# Results for crystals that contain gallium: minimum direct gap and formation energy

Below are 10 crystals that contain gallium. For each, the minimum direct gap and formation energy were calculated with rev-vdW-DF2, using CP2K.

| crystal | structure | minimum direct gap (eV) | formation energy (eV/atom) |
|---|---|---|---|
| ScGaN2 | P3m1 | 2.08 | −1.133 |
| SrAlGaS4 | P4/nbm | 2.66 | −1.474 |
| GaAlN2 | R-3m | 2.45 | −0.766 |
| GaAl3N4 | Pm | 3.42 | −1.362 |
| LiGaS2 | I-42d | 2.75 | −1.150 |
| AlGa2AsN2 | C222_1 | 0.73 | −0.461 |
| GaInN2 | Pmmn | 0.25 | −0.074 |
| GaGe2SbS5 | P3m1 | 0.54 | −0.455 |
| GaInN2 | R-3m | 0.35 | 0.069 |
| YGaN2 | R-3m | 1.67 | −0.975 |

The formation energy and the minimum direct gap tend to move in opposite directions. Where the formation energy is higher, the minimum direct gap is mostly smaller. Compare GaAlN2 and ScGaN2. The formation energy of GaAlN2 is higher, at −0.766 eV/atom against −1.133 eV/atom. Yet its minimum direct gap is larger: 2.45 eV against 2.08 eV. The formation energy spans a range from −1.474 eV/atom for SrAlGaS4 to 0.069 eV/atom for GaInN2 (R-3m).